This table holds calculated densities of states near the Fermi level for 14 crystals that contain antimony. The calculations used PBE and were run in CP2K. I took the structures from an earlier relaxation with PBEsol. The mean atomic mass is fixed by the formula of each crystal, so it is not an output of the calculations.

```
crystal,mean atomic mass (u),DOS within 0.2 eV of the Fermi level (states/eV per atom)
BaPtSb (P-6m2),151.4,0.647
MgSiSb2 (P4/mmm),74.0,0.490
Ti3W3Sb2 (R32),117.3,0.474
Y3Ga2Ir2Sb2 (C2/m),114.9,0.444
BaTiNi2Sb2 (R3m),91.0,0.434
Mg2CdCu3Sb4 (P-42m),83.9,0.388
ScNbGa2Sb2 (Amm2),86.8,0.327
Sc6AlB2Sb (P4/mmm),44.0,0.325
Ga3Sb2P5 (R3m),60.8,0.270
Y2BiSb (R-3m),127.1,0.154
AlB4Sb5 (R3m),67.9,0.126
Ga2InSb2As (P3m1),95.5,0.072
SrZn2Sb2 (P-3m1),92.4,0.040
Ga5Sb4As (R3m),91.1,0.026
```

Across the table, the mean atomic mass and the density of states near the Fermi level vary without a clear pattern between them. The mean atomic mass hardly differs between BaTiNi2Sb2 (91.0 u) and Ga5Sb4As (91.1 u), while the density of states near the Fermi level does: 0.434 states/eV per atom against 0.026 states/eV per atom. At the top of the density of states near the Fermi level range is BaPtSb with 0.647 states/eV per atom, and at the bottom is Ga5Sb4As with 0.026 states/eV per atom.